For 6 crystals of space group R-3, the table reports minimum direct gaps as obtained from calculations with PBEsol0. These calculations were carried out in VASP. The atomic positions and cell shapes had been optimised with PBEsol in advance. The column of mean atomic masses is derived from the formulas, not from the calculations.

```
crystal	mean atomic mass (u)	minimum direct gap (eV)
MgTiO3	24	6.00
Li2TaNbO6	38	5.13
TiZnI6	109	1.89
TiZnCl6	41	3.86
MgSnO3	38	5.25
MgGeO3	29	6.59
```

MgGeO3 shows the largest minimum direct gap in the table, with 6.59 eV. TiZnI6 lies at the other end, with 1.89 eV. The data show a tendency for the minimum direct gap and the mean atomic mass to move in opposite directions. A crystal with a larger minimum direct gap mostly has a lower mean atomic mass.

One exception concerns MgGeO3 and MgTiO3. Of the two, MgGeO3 has the larger minimum direct gap, at 6.59 eV compared with 6.00 eV. Its mean atomic mass of 29 u is nevertheless higher than the 24 u found for MgTiO3. Averaged over the 3 crystals that contain magnesium, the minimum direct gap is 5.95 eV. For the rest of the table the mean is 3.63 eV.